Work function and mean nearest-neighbour distance for a set of films with (11-20) faces

For 6 films with (11-20) faces I computed work function and mean nearest-neighbour distance at the r2SCAN+D3(BJ) level in the unnamed plane-wave code. The table gives the values.

| crystal | crystal structure | film | work function (eV) | mean nearest-neighbour distance (Å) |
|---|---|---|---|---|
| VSi2(11-20) | P6_222 | 5.3 Å | 4.36 | 2.4412 |
| MoSi2(11-20) | P6_222 | 6.1 Å | 4.25 | 2.5038 |
| Ag(11-20) | P6_3/mmc | 5.7 Å | 4.12 | 2.8064 |
| ScInN2(11-20) | R-3m | 4.9 Å | 3.92 | 2.1847 |
| NbN(11-20) | NiAs type | 6.0 Å | 3.78 | 2.0717 |
| TiV2C2(11-20) | R-3m | 5.9 Å | 3.56 | 1.9521 |

- Crystals with a larger mean nearest-neighbour distance mostly have a larger work function as well.
- This does not hold for Ag(11-20) and VSi2(11-20). Although Ag(11-20) has the larger mean nearest-neighbour distance (2.8064 Å against 2.4412 Å), its work function of 4.12 eV is smaller than that of VSi2(11-20), 4.36 eV.
- I find the largest mean nearest-neighbour distance for Ag(11-20) (2.8064 Å) and the smallest for TiV2C2(11-20) (1.9521 Å).